**Crystals that contain phosphorus, band gap and mean nearest-neighbour distance**

Here you find 8 crystals that contain phosphorus, each with its band gap and mean nearest-neighbour distance. These numbers come from PBE calculations run in the unnamed code.

```
crystal            band gap (eV)  mean nearest-neighbour distance (Å)
B6SbP2N3 (P31m)             0.00                                 1.73
Al2PN (R3m)                 0.00                                 2.04
Cu2SiP2 (Pmmm)              0.00                                 2.37
AlIn5SbAs3PN (P1)           0.00                                 2.39
AlGa2InP4 (Pm)              1.07                                 2.40
AlGaAsP (Cm)                1.20                                 2.41
Ga2AsP (C2)                 0.82                                 2.42
K2NaAlP2 (Ibam)             1.50                                 2.80
```

Crystals with a larger band gap mostly have a larger mean nearest-neighbour distance as well. This does not hold for AlGa2InP4 and Ga2AsP. The band gap of AlGa2InP4 is larger (1.07 eV against 0.82 eV), but its mean nearest-neighbour distance of 2.40 Å is smaller than the 2.42 Å of Ga2AsP. The 3 crystals that contain nitrogen have a mean band gap of 0.00 eV, while the others average 0.92 eV. The band gaps here come from PBE, which usually gives values below the measured ones. Bear in mind that some of these crystals exist only on paper, and calculations like these don't show which ones can be made.